The table below lists the mean nearest-neighbour distance and Fermi velocity of 18 crystals of space group R-3m, and every value in it was calculated with rev-vdW-DF2 in CP2K.

| crystal | mean nearest-neighbour distance (Å) | mean Fermi velocity (×10⁵ m/s) |
|---|---|---|
| LiTiO2 | 2.07 | 3.597 |
| Sn2PN | 2.61 | 8.439 |
| HfTaC2 | 2.25 | 7.556 |
| TiNbN2 | 2.14 | 7.065 |
| PtGe | 2.40 | 2.928 |
| V2PN | 2.14 | 2.586 |
| CaGe2 | 2.76 | 4.646 |
| LuZrN2 | 2.31 | 8.243 |
| CoPtO2 | 1.93 | 5.814 |
| TiTa | 2.93 | 4.149 |
| Pt | 2.77 | 3.404 |
| NbSe2 | 2.62 | 4.406 |
| ZrBr | 2.79 | 1.748 |
| Zr2Si | 2.63 | 2.802 |
| TaNbC2 | 2.23 | 7.291 |
| CaGa2 | 2.82 | 6.892 |
| YZrN2 | 2.33 | 8.300 |
| ZrTaC2 | 2.26 | 7.370 |

If we sort the table by mean nearest-neighbour distance, TiTa comes out on top with 2.93 Å, and CoPtO2 sits at the bottom with 1.93 Å. If we compare the mean nearest-neighbour distance with the Fermi velocity, no clear pattern appears in these data.